I ran PBEsol calculations in GPAW on 13 crystals that contain lithium, and the table below collects their effective hole masses. The geometries come from an earlier relaxation with PBE. Mean atomic masses come from the chemical formulas and are not part of the computed results.

```json
[
  {"crystal": "LiBiO3 (R-3)", "mean atomic mass (u)": 53, "hole mass (mₑ)": 3.70},
  {"crystal": "Li2TaNbO6 (Amm2)", "mean atomic mass (u)": 38, "hole mass (mₑ)": 3.23},
  {"crystal": "NaLiNb2O6 (R3)", "mean atomic mass (u)": 31, "hole mass (mₑ)": 2.88},
  {"crystal": "Li2TaCo3O8 (R-3m)", "mean atomic mass (u)": 36, "hole mass (mₑ)": 2.51},
  {"crystal": "KLiNb2O6 (R3)", "mean atomic mass (u)": 33, "hole mass (mₑ)": 1.67},
  {"crystal": "Li2NbPS6 (R3)", "mean atomic mass (u)": 33, "hole mass (mₑ)": 1.30},
  {"crystal": "Li8HfO6 (R-3)", "mean atomic mass (u)": 22, "hole mass (mₑ)": 1.20},
  {"crystal": "NaLiNbVS6 (R3)", "mean atomic mass (u)": 37, "hole mass (mₑ)": 0.85},
  {"crystal": "Li2TaNbS6 (R3)", "mean atomic mass (u)": 48, "hole mass (mₑ)": 0.71},
  {"crystal": "NaLiSe (half-Heusler)", "mean atomic mass (u)": 36, "hole mass (mₑ)": 0.68},
  {"crystal": "LiMgP (P4/nmm)", "mean atomic mass (u)": 21, "hole mass (mₑ)": 0.56},
  {"crystal": "Ba2NaLiP2 (P-62m)", "mean atomic mass (u)": 61, "hole mass (mₑ)": 0.30},
  {"crystal": "CsLiPb2Cl6 (P4/mmm)", "mean atomic mass (u)": 77, "hole mass (mₑ)": 0.22}
]
```

LiBiO3 has the largest effective hole mass here (3.70 mₑ), while CsLiPb2Cl6 has the smallest (0.22 mₑ). In this table, the effective hole mass and the mean atomic mass show no clear relation.